## Results for point defects in crystals that contain niobium: distance to the site's neighbours and change in volume per atom

Below are 17 point defects in crystals that contain niobium with their distance to the site's neighbours and change in volume per atom, as calculated in GPAW with PBE+D3(BJ).

| crystal | crystal structure | defect | mean distance to neighbours (Å) | change in volume (%) |
|---|---|---|---|---|
| TaNbTe2S2 | P-6m2 | 25% Br | 2.6395 | -0.904 |
| NbTeSe | P3m1 | 25% Sb | 2.9033 | 0.202 |
| NbSeS | P-6m2 | Bi-doped, cell of 24 atoms | 2.7083 | 4.324 |
| NbW2MoS8 | P-6m2 | As-doped, cell of 36 atoms | 2.5518 | 0.029 |
| NbWTeSe3 | P3m1 | Sb-doped, cell of 24 atoms | 2.7420 | 0.100 |
| TaNbS4 | P-3m1 | 12.5% Br | 2.6937 | 2.320 |
| ScNbSe2S2 | P3m1 | Bi-doped, cell of 24 atoms | 2.6930 | 3.714 |
| NbVW2S8 | Pmm2 | 12.5% As | 2.6781 | 0.263 |
| NbWSe4 | P-6m2 | Mo-doped, cell of 24 atoms | 2.5442 | -0.052 |
| TaNbSe2S2 | P3m1 | 25% As | 2.7232 | -0.207 |
| NbSn2S6 | P-3m1 | 25% In | 2.5862 | -0.597 |
| NbSnS4 | P-3m1 | Ga-doped, cell of 24 atoms | 2.4543 | -3.129 |
| Ta3NbSe8 | P-6m2 | 4.17% I | 2.8136 | 1.683 |
| Ta3NbS8 | Pmm2 | Se-doped, cell of 24 atoms | 2.5949 | 0.838 |
| Nb2Se3S | P3m1 | As-doped, cell of 24 atoms | 2.5599 | 0.741 |
| NbWTe2S2 | P3m1 | 25% Bi | 3.0951 | -0.368 |
| NbWS4 | P-6m2 | 25% Cl | 2.5031 | 0.443 |

Sorting by distance to the site's neighbours does not bring the change in volume per atom into any recognisable order. In terms of change in volume per atom, Ga-doped NbSnS4 sits at the low end with -3.129 % and Bi-doped NbSeS at the high end with 4.324 %. With a distance to the site's neighbours of 2.7083 Å for Bi-doped NbSeS and 2.7232 Å for TaNbSe2S2 with 25% As, the two are almost equal there, yet the change in volume per atom is 4.324 % against -0.207 %.